This table reports the maximum atomic spin moments of 9 crystals of space group P2_1/c, calculated with r2SCAN using VASP. All crystal structures were relaxed beforehand with PBE+U. The column of mean atomic masses is derived from the formulas rather than computed.

| crystal | mean atomic mass (u) | max. spin moment of an atom (μB) |
|---|---|---|
| La2MnNiO6 | 49 | 3.0 |
| CrPbO4 | 54 | 0.0 |
| NaMnAg2F6 | 41 | 3.8 |
| Mn2FeReO6 | 45 | 4.5 |
| Y2MnNiO6 | 39 | 3.0 |
| La2VCoO6 | 48 | 2.6 |
| Ni2P2O7 | 26 | 1.7 |
| Ca2LuVO6 | 40 | 0.0 |
| Sc2MnNiO6 | 30 | 3.0 |

Comparing the maximum atomic spin moment with the mean atomic mass across the table reveals no systematic trend. Splitting the table into the 5 crystals that contain manganese and the rest gives mean values of maximum atomic spin moment of 3.5 μB and 1.1 μB, respectively.